# Calculated lattice parameter a and density of crystals of space group Pnma that contain fluorine

The table lists the lattice parameter a and density of 6 crystals of space group Pnma that contain fluorine, calculated with PBE in the unnamed plane-wave code.

| crystal | a (Å) | density (g/cm³) |
|---|---|---|
| CaF2 | 6.01 | 3.3 |
| SrF2 | 6.38 | 4.5 |
| BaF2 | 6.79 | 5.2 |
| LaF3 | 7.00 | 5.5 |
| CdF2 | 5.86 | 6.4 |
| PbF2 | 6.58 | 8.0 |

The density ranges from 3.3 g/cm³ for CaF2 to 8.0 g/cm³ for PbF2. A clear trend of the density with the lattice parameter a is not found for these crystals. For CaF2 3.3 g/cm³, SrF2 4.5 g/cm³, BaF2 5.2 g/cm³, where only one element changes down its group, the density becomes larger at every step.